The formation energy and volume per atom below were calculated for 16 crystals of space group R3m with PET-MAD-S 1.6, using UPET.

| crystal | formation energy (eV/atom) | volume per atom (Å³) |
|---|---|---|
| Ga2BiSb | -0.13 | 30.534 |
| Ba2AuN | -0.70 | 27.959 |
| GeSnTeS | -0.22 | 27.367 |
| Al8Bi4As3P | -0.23 | 27.039 |
| SiGe2Pb | 0.22 | 26.458 |
| ZnSiBiP | 0.22 | 24.460 |
| Si2GeSn | 0.11 | 24.145 |
| Zn3Hg2Se2S3 | -0.63 | 23.294 |
| K4Ta3NbS12 | -1.24 | 23.251 |
| Mg4CdS5 | -1.51 | 23.232 |
| In3Pt2Sn | -0.59 | 21.982 |
| Si5Ge3 | 0.00 | 21.066 |
| Al2B3P5 | -0.30 | 14.911 |
| AlCuAg | -0.01 | 14.726 |
| Si5GeC4 | -0.04 | 12.645 |
| Y2ScGaN4 | -1.52 | 12.460 |

In this table, formation energy and volume per atom show no clear relation.